We run VASP with rSCAN on 8 films that contain silicon and report their calculated electron affinity, minimum direct gap and ionisation energy in the table. We take the crystal structures as relaxed with r2SCAN and do not relax them again.

| crystal | crystal structure | film | electron affinity (eV) | minimum direct gap (eV) | ionisation energy (eV) |
|---|---|---|---|---|---|
| ZrSiC2(11-20) | R3m | 9.9 Å | 2.79 | 1.080 | 3.7 |
| Mg2Si(311) | antifluorite | 22.9 Å | 3.71 | 0.191 | 3.9 |
| Si3Sn(010) | Fmm2 | 19.3 Å, H-capped | 3.87 | 0.698 | 4.5 |
| SiC(10-10) | wurtzite | 13.4 Å, H-capped | 2.14 | 3.423 | 5.2 |
| Si2GeN4(010) | P2_1/m | 4.4 Å | 5.24 | 0.994 | 6.1 |
| LaTaSiGeO8(100) | I-4m2 | 10.4 Å | 4.21 | 3.087 | 7.2 |
| HfSiO4(010) | Cmmm | 6.6 Å | 4.99 | 2.684 | 7.7 |
| SiGeO4(110) | C222_1 | 14.9 Å | 3.77 | 4.937 | 8.7 |

A higher ionisation energy tends to go with a larger minimum direct gap in this set. One exception involves Si3Sn(010) and ZrSiC2(11-20). The ionisation energy of Si3Sn(010) is higher (4.5 eV against 3.7 eV), but its minimum direct gap is smaller (0.698 eV against 1.080 eV). Averaged over the 3 crystals that contain oxygen, the minimum direct gap comes to 3.569 eV, against 1.277 eV for the rest. At 4.937 eV, the minimum direct gap of SiGeO4(110) exceeds that of every other crystal here, and at 0.191 eV, the minimum direct gap of Mg2Si(311) falls below all the rest.